## Worked example: mean nearest-neighbour distance, formation energy and net spin moment per atom of crystals that contain iron

The table holds calculated mean nearest-neighbour distance, formation energy and net spin moment per atom for 18 crystals that contain iron. The method was PBE, and the program was GPAW 26.7.0. The mean atomic mass was worked out from the formula. It is not a result of the calculations.

| crystal | mean nearest-neighbour distance (Å) | formation energy (eV/atom) | mean atomic mass (u) | net moment per atom (μB) |
|---|---|---|---|---|
| ScFe2RuO6 (R3) | 1.982 | -1.656 | 35.4 | 0.100 |
| ZnFe2B2 (Cmmm) | 2.012 | -0.232 | 39.7 | 0.424 |
| SrScMnFeO6 (R3) | 2.019 | -2.235 | 33.9 | 0.800 |
| Zr2FeCuO6 (R3) | 2.043 | -2.257 | 39.8 | 0.500 |
| MnFeNi2P2 (Pmn2_1) | 2.220 | -0.504 | 48.4 | 0.533 |
| Fe3CoNi2P3 (Amm2) | 2.226 | -0.483 | 48.5 | 0.523 |
| SrFeS2N (P4/mmm) | 2.301 | -0.513 | 44.3 | 0.311 |
| Mn2FeCo (P4/mmm) | 2.453 | 0.045 | 56.2 | 1.758 |
| Fe3Co2Ni (P-3m1) | 2.462 | -0.009 | 57.3 | 2.087 |
| Al3FeCo4 (Im-3m) | 2.472 | -0.451 | 46.6 | 0.625 |
| Mn3FeRu2As3 (Amm2) | 2.478 | -0.168 | 72.0 | 1.362 |
| Fe2Ni (I4/mmm) | 2.498 | -0.016 | 56.8 | 1.895 |
| MnFeCoPt (Amm2) | 2.532 | -0.088 | 91.2 | 2.201 |
| Fe3Ni2Pt (C2/m) | 2.534 | -0.126 | 80.0 | 1.632 |
| FeRu (Cmmm) | 2.556 | 0.258 | 78.5 | 1.666 |
| GaFe3Bi (R-3m) | 2.582 | 0.105 | 89.2 | 1.263 |
| Fe2NiPt (Cmmm) | 2.605 | -0.131 | 91.4 | 1.618 |
| MnFePt (Imm2) | 2.619 | -0.047 | 102.0 | 2.242 |

The mean nearest-neighbour distance ranges from 1.982 Å for ScFe2RuO6 to 2.619 Å for MnFePt. There is a trend. A larger mean nearest-neighbour distance tends to go with a higher mean atomic mass. Not every pair follows the trend. Take SrFeS2N and MnFeNi2P2, with a mean nearest-neighbour distance of 2.301 Å and 2.220 Å. The mean atomic mass values are 44.3 u and 48.4 u. So the mean atomic mass of SrFeS2N is lower, against the trend.